Density and transverse speed of sound in crystals that contain zinc, calculated values

The table lists density and transverse speed of sound for 8 crystals that contain zinc. All values were calculated with HSE06 in the unnamed plane-wave code.

```
crystal                density (g/cm³)  transverse speed of sound (km/s)
HfZn2SiO6 (R3)                     7.2                               4.0
ZnGeP2 (P-4m2)                     4.1                               3.6
Y3ZnN (Pm-3m)                      5.3                               3.5
ZnAl2SiAs4 (I-42m)                 4.2                               3.3
ZnGa2SiAs4 (I-42m)                 5.0                               3.1
ZnSiSbAs (I2_12_12_1)              4.9                               2.8
ZnTe (R3m)                         5.5                               2.1
Zn2Ge (antifluorite)               6.2                               2.1
```

- HfZn2SiO6 has the highest density in the table, 7.2 g/cm³. ZnGeP2 has the lowest density, 4.1 g/cm³.
- No clear trend connects transverse speed of sound with density for these crystals.
- Split the table by whether the crystals contain arsenic. The 3 that do have a mean density of 4.7 g/cm³. The others average 5.7 g/cm³.